# Computed volume per atom, minimum optical phonon frequency and maximum zone-centre phonon frequency without LO shift for a set of crystals that contain selenium

What follows is a table of volume per atom, minimum optical phonon frequency and maximum zone-centre phonon frequency without LO shift for 9 crystals that contain selenium, computed with SIESTA at the PBEsol level.

```
crystal                volume per atom (Å³)  min. optical phonon at Γ (cm⁻¹)  max. phonon at Γ, no LO shift (cm⁻¹)
LiAgSe (half-Heusler)                  19.6                            142.2                                227.46
Zn4TeSe3 (Pm-3m)                       20.0                             55.4                                198.86
Cu3AsSe3S (R3m)                        20.9                             52.7                                321.43
CuSe (P4_2/mmc)                        21.1                             98.3                                269.34
NaSeCN (R3m)                           21.5                             55.8                               1989.49
LiTaSe3 (R3c)                          21.5                             44.2                                332.67
Mg7Se2S5 (I-4m2)                       24.1                             45.6                                397.31
Sn4SeS3 (Pm-3m)                        24.8                             37.0                                118.33
MgCdSe2 (R3m)                          27.2                             45.6                                288.50
```

- Across the table, crystals with a larger volume per atom tend to have a lower minimum optical phonon frequency, although the trend is not strict.
- One departure from this trend is CuSe: its volume per atom of 21.1 Å³ is larger than that of Zn4TeSe3 (20.0 Å³), yet its minimum optical phonon frequency, 98.3 cm⁻¹, is higher than the 55.4 cm⁻¹ of Zn4TeSe3.
- Of all entries, MgCdSe2 has the largest volume per atom, at 27.2 Å³, while LiAgSe has the smallest volume per atom, at 19.6 Å³.
- The volume per atom hardly separates Cu3AsSe3S (20.9 Å³) from CuSe (21.1 Å³), while the minimum optical phonon frequency does: 52.7 cm⁻¹ against 98.3 cm⁻¹.